Calculated gap between filled and empty levels, change in volume per atom and distance to the site's neighbours for bismuth-doped crystals

The table below gives the gap between filled and empty levels, change in volume per atom and distance to the site's neighbours for 15 bismuth-doped crystals. All numbers come from r2SCAN+D3(BJ)-ATM calculations run in the unnamed plane-wave code.

| crystal | crystal structure | defect | gap between filled and empty levels (eV) | change in volume (%) | mean distance to neighbours (Å) |
|---|---|---|---|---|---|
| HgTe | zinc blende | Bi-doped, cell of 32 atoms | 0.00 | 0.22 | 2.801 |
| GeSnO4 | Cmmm | Bi-doped, cell of 24 atoms | 0.00 | 6.78 | 2.165 |
| HfS2 | CdI2 type | Bi-doped, cell of 27 atoms | 0.00 | 0.99 | 2.712 |
| Ga4CdSb4Se | R3m | Bi-doped, cell of 40 atoms | 0.00 | 1.14 | 2.751 |
| Ca3SiO | Imma | Bi-doped, cell of 40 atoms | 0.00 | 0.81 | 3.399 |
| Ga4SnSb2Te | I-42m | Bi-doped, cell of 32 atoms | 0.00 | 0.11 | 2.727 |
| SnSeS | P-3m1 | Bi-doped, −0.8% biaxial strain in the (0001) plane, cell of 24 atoms | 0.00 | 1.90 | 3.013 |
| TiO2 | I4_1/amd | Bi-doped, cell of 30 atoms | 0.27 | 4.82 | 2.150 |
| InAg2BSe4 | I-4 | Bi-doped, cell of 32 atoms | 0.36 | 1.47 | 2.369 |
| HfO2 | P4_2/nmc | Bi-doped, cell of 48 atoms | 0.40 | 1.51 | 2.173 |
| Sb2AsS2 | C2/m | Bi-doped, cell of 30 atoms | 0.41 | 2.47 | 2.861 |
| In2Ge2O7 | C2/m | Bi-doped, cell of 33 atoms | 0.53 | 1.97 | 2.080 |
| Mg2GeO4 | spinel | Bi-doped, cell of 56 atoms | 0.56 | 2.88 | 2.088 |
| Ge2SnO6 | C2 | Bi-doped, cell of 36 atoms | 0.67 | 1.27 | 2.108 |
| ScTaO4 | P2/c | Bi-doped, cell of 24 atoms | 2.77 | 1.97 | 2.096 |

Most crystals with a larger gap between filled and empty levels show a smaller distance to the site's neighbours. This does not have to hold for every pair. Comparing Bi-doped Sb2AsS2 and Bi-doped GeSnO4 shows an exception. The gap between filled and empty levels is larger for Bi-doped Sb2AsS2 (0.41 eV) than for Bi-doped GeSnO4 (0.00 eV). The distance to the site's neighbours, however, is larger for Bi-doped Sb2AsS2 (2.861 Å) than for Bi-doped GeSnO4 (2.165 Å).